Films with (100) faces, surface energy, density of states near the Fermi level, mean nearest-neighbour distance and net spin moment per atom

For 8 films with (100) faces I calculated the surface energy, density of states near the Fermi level, mean nearest-neighbour distance and net spin moment per atom with PBE, running the calculations in VASP. The table lists the results.

```
crystal         crystal structure    film  surface energy (J/m²)  DOS within 0.2 eV of the Fermi level (states/eV per atom)  mean nearest-neighbour distance (Å)  net moment per atom (μB)
FeNi4(100)                   C2/m  10.8 Å                   2.27                                                        1.3                               2.4475                     1.063
Ni2Rh3(100)                  C2/m   3.8 Å                   2.13                                                        2.0                               2.5187                     0.673
FeNi(100)                    C2/m  16.4 Å                   2.03                                                        1.0                               2.4580                     1.661
Al2CoNi(100)               I4/mmm   6.1 Å                   1.75                                                        0.6                               2.4522                     0.000
PrAg2Si2(100)              I4/mmm   4.2 Å                   1.15                                                        1.4                               2.5709                     0.464
PtRuO4(100)                  Cmmm   6.4 Å                   1.13                                                        0.6                               1.9602                     0.156
CrO2(100)                P4_2/mnm   8.9 Å                   0.90                                                        0.4                               1.8410                     0.667
BaCoCuAs2(100)              I-4m2   6.2 Å                   0.68                                                        0.7                               2.5271                     0.002
```

I find the highest density of states near the Fermi level for Ni2Rh3(100) (2.0 states/eV per atom) and the lowest density of states near the Fermi level for CrO2(100) (0.4 states/eV per atom). On the whole, a larger mean nearest-neighbour distance goes with a higher density of states near the Fermi level in this table. BaCoCuAs2(100) has a larger mean nearest-neighbour distance than FeNi4(100) (2.5271 Å against 2.4475 Å), yet its density of states near the Fermi level is lower (0.7 states/eV per atom against 1.3 states/eV per atom). For Ni2Rh3(100) I get a mean nearest-neighbour distance of 2.5187 Å and for BaCoCuAs2(100) one of 2.5271 Å, nearly the same. The density of states near the Fermi level, however, is 2.0 states/eV per atom for Ni2Rh3(100) and 0.7 states/eV per atom for BaCoCuAs2(100).